### Table of crystals that contain gallium with volume per atom, formation energy, density and density of states near the Fermi level

Below are volume per atom, formation energy, density and density of states near the Fermi level for 9 crystals that contain gallium. All numbers come from our own PBEsol calculations in VASP 6.6.1.

```
crystal,volume per atom (Å³),formation energy (eV/atom),density (g/cm³),DOS within 0.2 eV of the Fermi level (states/eV per atom)
LiGaAuPt (F-43m),14.9,-0.47,13.065,0.3
GaCu3N (Pm-3m),12.1,0.25,7.560,0.4
Mn4AlGa3 (Pmmm),12.8,-0.18,7.414,0.5
Li2GaPd (F-43m),13.6,-0.54,5.814,0.4
GaB4Sb2N3 (R3m),11.7,0.34,5.637,0.2
Ga2In3Sb5 (R3m),32.2,-0.07,5.632,0.0
AlGa2AsN4 (P-42m),12.1,-0.32,5.106,0.2
CaGa2 (P6/mmm),21.3,-0.51,4.669,0.4
Al2GaAsN4 (P-42m),11.8,-0.54,4.470,0.2
```

Among these crystals, Ga2In3Sb5 shows the largest volume per atom (32.2 Å³), while GaB4Sb2N3 shows the smallest (11.7 Å³). The formation energy and the volume per atom vary here without any clear connection. Mean volume per atom: 11.9 Å³ for the 4 crystals that contain nitrogen, 19.0 Å³ for all others.